# Table of formation energy and Young's modulus for crystals that contain titanium

For 6 crystals that contain titanium, the formation energy and Young's modulus were computed with PBEsol using GPAW 26.7.0, and the results are collected in the following table.

| crystal | formation energy (eV/atom) | Young's modulus (GPa) |
|---|---|---|
| ScTi2B6 (R-3m) | −1.037 | 563 |
| TiCu (CsCl type) | −0.057 | 119 |
| TiTaIrMo (F-43m) | −0.571 | 318 |
| TiAlCu (I4mm) | −0.300 | 175 |
| TiTaGe2 (Pmm2) | −0.372 | 179 |
| Ti3AlGe (Pm-3m) | 0.253 | 114 |

When sorted by Young's modulus, the crystals appear in exactly the reverse of their order by formation energy. The lowest formation energy was calculated for ScTi2B6, −1.037 eV/atom, whereas Ti3AlGe reaches the highest formation energy in the set, 0.253 eV/atom.